The following table gathers calculated values of the maximum gap near the Fermi level, distance to the site's neighbours and change in volume per atom for 9 point defects in crystals that contain aluminium. All of them come from PBEsol calculations carried out in VASP.

```
crystal	crystal structure	defect	max. gap near the Fermi level (eV)	mean distance to neighbours (Å)	change in volume (%)
Al5In3Sb8	Pm	As-doped, cell of 32 atoms	0.22	2.57	-1.429
ScAlN2	C2/m	O-doped, cell of 32 atoms	0.80	2.21	-0.082
AlGaInN3	P3m1	Zn-doped, cell of 24 atoms	0.99	2.04	0.069
Al3InAs4	P-43m	Si-doped, cell of 32 atoms	1.18	2.46	0.070
AlGaAg2S4	I-4	Cd-doped, cell of 40 atoms	1.37	2.49	1.101
Al2GaP3	C222	Sn-doped, cell of 24 atoms	1.44	2.54	1.808
AlGaO3	Cm	16.7% Sn	2.45	2.15	4.023
GaAlN2	P3m1	Si-doped, cell of 36 atoms	2.86	1.78	0.035
LaAlO3	Imma	12.5% Zn	3.61	2.00	1.673
```

On the whole, the change in volume per atom is larger in crystals whose maximum gap near the Fermi level is larger, although not in every case. One exception is Si-doped GaAlN2: its maximum gap near the Fermi level of 2.86 eV is larger than that of Cd-doped AlGaAg2S4 (1.37 eV), but its change in volume per atom, 0.035 %, is smaller than the 1.101 % of Cd-doped AlGaAg2S4. For the 3 crystals that contain indium, the change in volume per atom averages -0.430 %. The other crystals in the table average 1.426 %. The change in volume per atom spans a range from -1.429 % for As-doped Al5In3Sb8 to 4.023 % for AlGaO3 with 16.7% Sn.